Crystals of space group P3m1 compared by volume per atom, density and minimum direct gap

Calculations with rev-vdW-DF2 in Quantum ESPRESSO 7.5 supplied the volume per atom, density and minimum direct gap for the 17 crystals of space group P3m1 listed here. Unlike the other columns, the mean atomic mass was not calculated but derived from each formula.

```
crystal	mean atomic mass (u)	volume per atom (Å³)	density (g/cm³)	minimum direct gap (eV)
GaH2N	21.4	10.420	3.416	3.229
WMo2Se2S4	73.5	18.737	6.518	0.951
MgGe2SnS5	49.8	21.060	3.930	0.563
Hf2PtSn2S10	74.0	21.795	5.638	1.337
Ge2Sn3Se5S5	70.4	23.228	5.035	0.377
GeS	52.3	23.327	3.726	1.402
HfSnSeS3	78.7	23.332	5.603	1.414
Mo4Te5Se3	104.9	23.578	7.387	0.773
Zr2Sn3Se5S5	72.9	24.487	4.945	0.965
SnSeS	76.6	24.741	5.140	1.064
Sn5Se7S3	82.8	25.411	5.413	0.793
Ge2BiSbSe5	96.8	25.595	6.278	0.229
Ag2PbAsI	125.0	27.834	7.455	0.603
ScGe2BiTe5	115.2	29.686	6.446	0.640
GeBi2Sb2Te7	135.6	32.605	6.907	0.253
SnPb2I6	143.8	42.023	5.684	1.926
BaIBr	114.7	45.674	4.170	3.847
```

Among these crystals, BaIBr has the largest volume per atom, at 45.674 Å³, and GaH2N the smallest, at 10.420 Å³. There is a general tendency for the volume per atom to be larger where the mean atomic mass is higher.

The tendency does not hold everywhere. For WMo2Se2S4, the mean atomic mass is 73.5 u, above the 52.3 u of GeS, but the volume per atom of WMo2Se2S4, 18.737 Å³, is smaller than that of GeS, 23.327 Å³. For the 3 members of the table that contain iodine, the mean volume per atom comes to 38.510 Å³. The other crystals reach a mean of 23.429 Å³.